Maximum zone-centre phonon frequency without LO shift, formation energy and minimum optical phonon frequency of crystals that contain cobalt

The table lists the maximum zone-centre phonon frequency without LO shift, formation energy and minimum optical phonon frequency of 7 crystals that contain cobalt. All values were calculated with PET-OMat-S in UPET.

\begin{tabular}{lrrrr}
\hline
crystal & structure & max. phonon at Γ, no LO shift (cm⁻¹) & formation energy (eV/atom) & min. optical phonon at Γ (cm⁻¹) \\
\hline
FeCoC4 & R-3m & 572.2 & 1.5586 & -192 \\
Co3Ni3RuGe & R3 & 301.0 & 0.1268 & 57 \\
Co2Cu3 & Immm & 262.8 & 0.1598 & 92 \\
CoCu4Ag & Cm & 238.3 & 0.1916 & 113 \\
AlCo & P2\_13 & 398.9 & -0.4193 & 128 \\
MnFe2Co & Cmcm & 304.3 & 0.0137 & 145 \\
FeCo3 & Cu3Au type & 284.0 & 0.0088 & 189 \\
\hline
\end{tabular}

Among these crystals, the formation energy is highest for FeCoC4 (1.5586 eV/atom). It is lowest for AlCo (-0.4193 eV/atom). Where the formation energy is higher, the minimum optical phonon frequency is usually lower. Compare CoCu4Ag with Co3Ni3RuGe. The formation energy is higher for CoCu4Ag (0.1916 eV/atom against 0.1268 eV/atom). The minimum optical phonon frequency is higher for CoCu4Ag (113 cm⁻¹ against 57 cm⁻¹). This runs against the tendency. The table lists imaginary phonon frequencies as negative numbers. Any negative entry therefore signals an imaginary mode. Such a mode tells us that the structure is not stable in this form.